Listed: 13 crystals that contain lithium, with their bulk modulus, mean nearest-neighbour distance and elastic constant C11 from PET-OMat-S+D3(BJ) calculations in UPET 0.3.1.

| crystal | structure | bulk modulus (GPa) | mean nearest-neighbour distance (Å) | C11 (GPa) |
|---|---|---|---|---|
| LiGaC | half-Heusler | 118.6 | 2.13 | 331.40 |
| LiTlC | half-Heusler | 87.7 | 2.39 | 199.12 |
| LiZnN | half-Heusler | 125.5 | 2.10 | 286.06 |
| Li2WSnO6 | R3 | 134.8 | 1.95 | 239.72 |
| LiAlC | half-Heusler | 140.6 | 2.10 | 364.20 |
| LiZnAs | half-Heusler | 56.7 | 2.54 | 112.84 |
| LiGeBS4 | I-4 | 46.1 | 2.03 | 77.59 |
| LiInS2 | I-42d | 42.0 | 2.41 | 52.94 |
| LiInC | half-Heusler | 90.9 | 2.32 | 218.54 |
| LiGeBSe4 | I-4 | 35.7 | 2.18 | 58.39 |
| SrLiTiH6 | F-43m | 37.3 | 1.96 | 69.02 |
| Li2MnF6 | P4_2/mnm | 56.4 | 1.88 | 88.70 |
| CaLiH3 | cubic perovskite | 51.9 | 1.92 | 139.28 |

LiAlC has the highest elastic constant C11 in the table, 364.20 GPa, and LiInS2 the lowest, 52.94 GPa. In most cases, the crystal with the higher elastic constant C11 also has the higher bulk modulus. An exception: the elastic constant C11 of LiGaC is higher than that of Li2WSnO6 (331.40 GPa against 239.72 GPa), but its bulk modulus is lower (118.6 GPa against 134.8 GPa).